Minimum direct gap and volume per atom for a set of crystals of space group P6_3/mmc

Collected here are the minimum direct gap and volume per atom of 11 crystals of space group P6_3/mmc, as obtained from PBE calculations in VASP. Derived from the formula alone, the mean atomic mass is not a calculated result.

| crystal | minimum direct gap (eV) | volume per atom (Å³) | mean atomic mass (u) |
|---|---|---|---|
| BiF3 | 5.1 | 13.381 | 66.5 |
| Li2S | 3.6 | 14.159 | 15.3 |
| Ba3SrNb2O9 | 3.4 | 16.990 | 55.3 |
| LaAlO3 | 3.3 | 13.773 | 42.8 |
| Ba3Nb2PbO9 | 3.0 | 17.195 | 63.3 |
| KLiO | 2.5 | 14.296 | 20.7 |
| LuInO3 | 2.1 | 13.985 | 67.6 |
| Zn4AlInO7 | 1.2 | 12.007 | 39.6 |
| MgS2 | 1.0 | 20.878 | 29.5 |
| Zn2Ga2O5 | 1.0 | 11.422 | 38.9 |
| GaInCd2O5 | 0.3 | 14.148 | 54.4 |

Judging from these values, minimum direct gap and mean atomic mass are not related in any evident manner. Taken on their own, the 3 crystals that contain indium give a mean minimum direct gap of 1.2 eV, against 2.9 eV for the rest.